**Band gaps of crystals that contain oxygen, calculated values**

I computed the band gaps for 14 crystals that contain oxygen with LDA, using GPAW, and collect the results in the following table. The column of mean atomic mass needs no calculation, since the formula determines it.

```
crystal             mean atomic mass (u)  band gap (eV)
Re3MoO12 (Im-3m)                      53           0.00
Sr2TiNbO6 (P4/mmm)                    41           0.00
NbO2 (I4_1/amd)                       42           0.00
CuBiTeO (P4/nmm)                     104           0.00
ReSeO6 (P6/mmm)                       45           0.00
Cr3MoO12 (I4mm)                       28           0.00
NaTaSO2 (P4/mmm)                      54           1.26
KLaTi2O6 (Fm-3m)                      37           1.78
SiO2 (fluorite)                       20           1.80
BaCaTi2O6 (Amm2)                      37           2.03
ZrSnPb2O6 (P4/mmm)                    72           2.37
LaAgO2 (R-3m)                         70           2.84
TiO2 (P6_222)                         27           3.48
YClO (P4/nmm)                         47           5.17
```

Sorting the crystals by band gap does not bring their mean atomic mass into any recognisable order. With LDA, calculated band gaps usually come out smaller than measured values.